# Table of ionisation energy, electron affinity and band gap for films with (110) faces

For 6 films with (110) faces we computed the ionisation energy, electron affinity and band gap with PBE+D3(BJ) in VASP 6.6.1, and the results are collected in the table.

| crystal | crystal structure | film | ionisation energy (eV) | electron affinity (eV) | band gap (eV) |
|---|---|---|---|---|---|
| AlN(110) | rock salt | 8.6 Å | 4.49 | 3.5 | 1.01 |
| LiCl(110) | rock salt | 10.7 Å | 6.71 | 1.6 | 5.15 |
| ZnS(110) | zinc blende | 11.4 Å | 6.04 | 3.7 | 2.39 |
| AlSb(110) | zinc blende | 19.5 Å | 4.79 | 4.2 | 0.61 |
| GaAs(110) | zinc blende | 10.1 Å | 4.87 | 4.1 | 0.76 |
| ZnTe(110) | zinc blende | 10.9 Å | 5.12 | 3.4 | 1.71 |

Among these crystals, AlSb(110) has the smallest band gap, 0.61 eV, while LiCl(110) has the largest band gap, 5.15 eV. A higher ionisation energy is usually found in the crystals with a larger band gap, although not in every case. Compare AlN(110) with AlSb(110). Although AlN(110) has a larger band gap (1.01 eV versus 0.61 eV), its ionisation energy is lower (4.49 eV versus 4.79 eV).